Films with (111) faces and their density of states near the Fermi level and work function

Calculations with the unnamed code at the r2SCAN level have now been completed for 10 films with (111) faces, and the table gives their density of states near the Fermi level and work function.

```
crystal,crystal structure,film,DOS within 0.2 eV of the Fermi level (states/eV per atom),work function (eV)
AcH2(111),fluorite,16.9 Å,0.23,2.238
Ir(111),fcc,11.1 Å,1.05,5.554
Pd(111),fcc,6.8 Å,2.24,5.263
V(111),bcc,3.4 Å,0.93,4.230
CoSi2(111),fluorite,6.2 Å,0.55,5.285
TaCo3(111),Cu3Au type,10.4 Å,1.10,5.007
Al2Au(111),antifluorite,10.4 Å,0.48,4.205
LaPd3(111),Cu3Au type,7.3 Å,0.43,3.539
Cu3Au(111),Cu3Au type,12.9 Å,0.26,4.865
GdZrPt6(111),–,"9 Å, Zr at the surface",0.83,5.148
```

With some exceptions, the crystals whose work function is larger also show a higher density of states near the Fermi level. The trend does not hold for CoSi2(111) and TaCo3(111). Although CoSi2(111) has the larger work function (5.285 eV against 5.007 eV), its density of states near the Fermi level is lower: 0.55 states/eV per atom against 1.10 states/eV per atom. One more exception appears for Ir(111) and Pd(111). Even though Ir(111) has the larger work function, 5.554 eV versus 5.263 eV for Pd(111), the density of states near the Fermi level of Ir(111) is lower, with 1.05 states/eV per atom versus 2.24 states/eV per atom. At 5.554 eV, the work function of Ir(111) is the largest in the set, while AcH2(111) comes lowest with 2.238 eV. The work function of Pd(111) (5.263 eV) is close to that of CoSi2(111) (5.285 eV), but the density of states near the Fermi level is not: 2.24 states/eV per atom compared with 0.55 states/eV per atom.